The table below collects the effective electron mass, formation energy, refractive index and lattice parameter c of 7 crystals of space group P-42_1m that contain oxygen, all of which were calculated at the PBE level with VASP.

```json
[
  {"crystal": "HfSiO4", "electron mass (mₑ)": 1.611, "formation energy (eV/atom)": -2.9323, "long-wavelength refractive index": 2.08, "c (Å)": 5.997},
  {"crystal": "TiSiO4", "electron mass (mₑ)": 2.158, "formation energy (eV/atom)": -2.7570, "long-wavelength refractive index": 2.43, "c (Å)": 5.735},
  {"crystal": "HfSnO4", "electron mass (mₑ)": 0.380, "formation energy (eV/atom)": -2.5659, "long-wavelength refractive index": 2.14, "c (Å)": 6.485},
  {"crystal": "HfGeO4", "electron mass (mₑ)": 0.396, "formation energy (eV/atom)": -2.5035, "long-wavelength refractive index": 2.18, "c (Å)": 6.181},
  {"crystal": "TiGeO4", "electron mass (mₑ)": 1.454, "formation energy (eV/atom)": -2.2880, "long-wavelength refractive index": 2.50, "c (Å)": 5.931},
  {"crystal": "SiGeO4", "electron mass (mₑ)": 0.325, "formation energy (eV/atom)": -2.0940, "long-wavelength refractive index": 1.99, "c (Å)": 5.611},
  {"crystal": "SnSiO4", "electron mass (mₑ)": 0.262, "formation energy (eV/atom)": -2.0179, "long-wavelength refractive index": 2.03, "c (Å)": 5.975}
]
```

SiGeO4 has the lowest refractive index in the table, 1.99, whereas that of TiGeO4, 2.50, is the highest. In most of these crystals a higher refractive index is matched by a larger effective electron mass, although this holds as a tendency rather than a rule. A counterexample is provided by HfGeO4, whose refractive index is higher than that of HfSiO4 (2.18 against 2.08) while its effective electron mass is smaller (0.396 mₑ against 1.611 mₑ). No monotonic trend in the refractive index appears along HfSiO4 2.08, HfGeO4 2.18, HfSnO4 2.14, a series in which only one element moves down its group.